Table of computed Debye temperature and Young's modulus for crystals of space group C2/m

We compute the Debye temperature and Young's modulus of 20 crystals of space group C2/m with PET-OMat-S, using UPET, and collect the results in the table below.

| crystal | elastic Debye temperature (K) | Young's modulus (GPa) |
|---|---|---|
| Y6ScInN8 | 576.7 | 259 |
| Hf4CdPt | 223.8 | 124 |
| ZrTi5N6 | 775.7 | 370 |
| Ti4CrWN6 | 618.2 | 300 |
| Co2Cu4Ag | 334.0 | 132 |
| Sc5Al2N7 | 878.5 | 351 |
| Fe2Ni3 | 437.1 | 192 |
| FeCo3 | 439.7 | 198 |
| Co2PtIr | 377.7 | 287 |
| Ta4WMo3N8 | 605.3 | 519 |
| Fe2Co4Ni | 394.6 | 161 |
| HfTiC2 | 608.7 | 386 |
| Hf3VO8 | 510.5 | 262 |
| La4C2N5 | 442.4 | 182 |
| Al5Co2Ir3 | 415.9 | 239 |
| Ni3P2Cl2 | 341.8 | 83 |
| Ba3Cu2As4 | 225.4 | 59 |
| CoNi2Cu | 450.4 | 214 |
| ZrHf2MoC4 | 597.7 | 430 |
| TaNbV2C4 | 690.0 | 439 |

Of all entries, Ta4WMo3N8 shows the highest Young's modulus, at 519 GPa, while Ba3Cu2As4 shows the lowest Young's modulus, at 59 GPa. The Debye temperature and the Young's modulus follow a common trend: where the Debye temperature is higher, the Young's modulus is usually higher too.

One exception is Sc5Al2N7: its Debye temperature is higher than that of Ta4WMo3N8 (878.5 K against 605.3 K), yet its Young's modulus is lower (351 GPa against 519 GPa). The 3 crystals that contain copper have a mean Young's modulus of 135 GPa, and the remaining ones a mean Young's modulus of 281 GPa.